## Table: ionisation energy and electron affinity of films that contain silicon

Each row of the table is one of 14 films that contain silicon. The columns hold ionisation energy and electron affinity, and these were computed in GPAW with HSE06@PBE. The crystal structures were relaxed beforehand with PBEsol, a different method from the one used for these values.

| crystal | crystal structure | film | ionisation energy (eV) | electron affinity (eV) |
|---|---|---|---|---|
| HfSiO4(010) | Cmmm | 13.0 Å | 8.523 | 5.035 |
| BaSiN2(001) | Cmce | 11.3 Å | 4.059 | 0.985 |
| MgSiAs2(110) | I-42d | 8.4 Å | 5.589 | 4.055 |
| Ge2SiN4(010) | P2_1/m | 4.5 Å | 6.834 | 5.180 |
| Si3Sn(11-20) | R3m | 4.0 Å, H-capped | 5.431 | 2.710 |
| ZnSiN2(100) | Pna2_1 | 7.9 Å | 6.572 | 3.114 |
| In2Si2O7(110) | C2/m | 10.4 Å | 8.681 | 4.525 |
| Si2Ge3Sn(010) | Imm2 | 18.2 Å, H-capped | 4.438 | 3.394 |
| Si3GeBr(010) | – | 13 Å, H-capped, Br at the surface | 5.579 | 4.512 |
| Li2CdSiO4(100) | C2/m | 19.2 Å | 3.946 | 0.810 |
| SiGe4(100) | C2/m | 11.5 Å, H-capped | 4.914 | 3.328 |
| SiO2(100) | Pna2_1 | 10.2 Å | 8.242 | 4.001 |
| HfSiC2(11-20) | P6_3mc | 8.4 Å | 4.016 | 2.760 |
| Si3Ge(11-20) | R3m | 7.8 Å, H-capped | 5.020 | 3.197 |

On the whole, a larger electron affinity goes with a higher ionisation energy in this table. A few crystals may not follow this. Si2Ge3Sn(010) and Si3Sn(11-20) go against this tendency. Si2Ge3Sn(010) has the larger electron affinity of the two (3.394 eV and 2.710 eV), but its ionisation energy of 4.438 eV is lower than that of Si3Sn(11-20), which is 5.431 eV. Likewise, compare Ge2SiN4(010) with In2Si2O7(110). The electron affinity is larger for Ge2SiN4(010), at 5.180 eV rather than 4.525 eV. The ionisation energy does not follow this order. It is lower for Ge2SiN4(010), 6.834 eV against 8.681 eV. Although In2Si2O7(110) and Si3GeBr(010) agree closely in electron affinity (4.525 eV against 4.512 eV), they differ clearly in ionisation energy. The values are 8.681 eV and 5.579 eV. The electron affinity is largest for Ge2SiN4(010) (5.180 eV) and smallest for Li2CdSiO4(100) (0.810 eV).